**Point defects in crystals that contain gallium: calculated substitution energy and distance to the site's neighbours**

The table lists the substitution energy and distance to the site's neighbours of 13 point defects in crystals that contain gallium, calculated with PET-MAD-S 1.6 in UPET.

| crystal | crystal structure | defect | substitution energy (eV) | mean distance to neighbours (Å) |
|---|---|---|---|---|
| ScGaIn4N6 | P3m1 | Ge-doped, cell of 36 atoms | -0.828 | 1.8964 |
| Ga2PN | P3m1 | C-doped, cell of 36 atoms | 1.384 | 1.9665 |
| AlGa3O6 | R3 | In-doped, cell of 40 atoms | 4.297 | 2.1230 |
| GaTlTeSe | Ama2 | As-doped, cell of 32 atoms | 1.528 | 2.4442 |
| GaCd2CuS4 | I-42m | Mg-doped, cell of 40 atoms | -1.881 | 2.4701 |
| Ga4SnSb2Te | I-42m | As-doped, cell of 32 atoms | 0.090 | 2.5091 |
| Al4GaP5 | R3m | In-doped, cell of 30 atoms | 0.852 | 2.5189 |
| Al4Ga2AsP5 | Cm | Sn-doped, cell of 36 atoms | 1.459 | 2.5231 |
| GaAlAs2 | R3m | Sb-doped, cell of 28 atoms | 0.658 | 2.6030 |
| Ga7Te10 | R32 | Sb-doped, cell of 34 atoms | 1.032 | 2.6404 |
| AlGa2In5Sb8 | Amm2 | Mg-doped, cell of 32 atoms | -0.154 | 2.7818 |
| Ti6Ga2C | P4/mmm | Nb-doped, cell of 36 atoms | 0.127 | 2.8586 |
| GaTe | rock salt | Zn-doped, cell of 54 atoms | -0.182 | 2.8917 |

The smallest distance to the site's neighbours in the table is that of Ge-doped ScGaIn4N6 (1.8964 Å), and the largest distance to the site's neighbours is that of Zn-doped GaTe (2.8917 Å). In this set, distance to the site's neighbours and substitution energy do not appear to be related in any clear way. As-doped GaTlTeSe and Mg-doped GaCd2CuS4 have nearly the same distance to the site's neighbours (2.4442 Å and 2.4701 Å), but their substitution energy differs clearly: 1.528 eV against -1.881 eV.

The energies given are for neutral defects, where atoms are exchanged with the pure elements.